Table of computed shear modulus and bulk modulus for crystals that contain platinum

The table below lists the shear modulus and bulk modulus of 10 crystals that contain platinum. All values were calculated with MACE-MPA-0 in MACE 0.3.16.

```
crystal      structure  shear modulus (GPa)  bulk modulus (GPa)
PdPt7Si4Ge4         Cm                 53.6               162.8
Co2PtRuSi8      P4/mmm                 34.7               165.2
CoCu2Pt           P2/m                 70.2               174.6
PdPt3Si4            Pm                 65.8               178.8
Fe2Ni3Pt2       I4/mmm                 82.2               195.0
Co3Pd2PtSi3       Amm2                 70.7               195.4
MnFe2Ni6Pt3       Pmm2                 96.9               206.2
Fe2PtRhB4           Pm                 65.0               226.8
Co2Ni2Pt3Ru       P4mm                102.3               228.1
Ni8PtRu3          C2/m                 95.6               231.2
```

The table shows a tendency for the shear modulus to increase along with the bulk modulus, such that crystals with a higher bulk modulus mostly have a higher shear modulus. A counterexample is provided by Fe2PtRhB4 and Fe2Ni3Pt2. With a bulk modulus of 226.8 GPa, Fe2PtRhB4 exceeds the 195.0 GPa of Fe2Ni3Pt2 in this respect, yet its shear modulus is lower: 65.0 GPa, as opposed to 82.2 GPa for Fe2Ni3Pt2. Taken as a group, the 4 crystals that contain nickel reach a mean shear modulus of 94.2 GPa. The mean for the rest of the table is 60.0 GPa.